Computed electron affinity, minimum direct gap and ionisation energy for a set of films that contain silicon

For 6 films that contain silicon, the electron affinity, minimum direct gap and ionisation energy are given in the following table. The values were obtained from calculations with WC in Quantum ESPRESSO. A different method, PBEsol, had been used to relax the crystal structures before these calculations were made.

```
crystal          crystal structure             film  electron affinity (eV)  minimum direct gap (eV)  ionisation energy (eV)
Y2Si2O7(110)                  C2/m           16.1 Å                     2.0                      4.3                    6.36
La2Si3N4O3(100)            P-42_1m            7.8 Å                     2.2                      1.8                    3.87
Sc2TiSiO7(010)                  Cm            8.7 Å                     2.5                      3.9                    6.38
Si5Ge(100)                   I-4m2  7.7 Å, H-capped                     3.6                      1.1                    4.67
SiO2(110)                   rutile           14.8 Å                     4.0                      3.9                    7.89
SnSiO4(010)                   Cmmm           12.9 Å                     5.8                      1.6                    7.30
```

Of all crystals in the table, SnSiO4(010) has the largest electron affinity, 5.8 eV, while Y2Si2O7(110) has the smallest electron affinity, 2.0 eV. A larger electron affinity mostly goes with a higher ionisation energy in this table, but not in every case. Not all crystals follow the trend, as La2Si3N4O3(100) and Y2Si2O7(110) show. The electron affinity is larger for La2Si3N4O3(100) (2.2 eV versus 2.0 eV), but the ionisation energy of La2Si3N4O3(100), 3.87 eV, is lower than that of Y2Si2O7(110), 6.36 eV.